For 6 crystals that contain indium, the band gaps were calculated with RPBE in PySCF and collected in the table below. The crystal structures had been relaxed beforehand with PBEsol. The column of mean atomic masses was obtained from the formulas, not from the calculations.

| crystal | structure | mean atomic mass (u) | band gap (eV) |
|---|---|---|---|
| InP | rock salt | 72.9 | 0.00 |
| Lu3InN | Pm-3m | 130.7 | 0.00 |
| In4AsP3 | R3m | 78.4 | 0.35 |
| Sc3InN4 | Cmmm | 38.2 | 0.82 |
| YIn2N3 | P-3m1 | 60.1 | 0.99 |
| YGa3In2N6 | P31m | 51.0 | 1.18 |

A higher mean atomic mass mostly went together with a smaller band gap. Not every crystal followed this tendency. In4AsP3, with a mean atomic mass of 78.4 u, had a higher mean atomic mass than InP (72.9 u), yet its band gap of 0.35 eV was larger than the 0.00 eV of InP.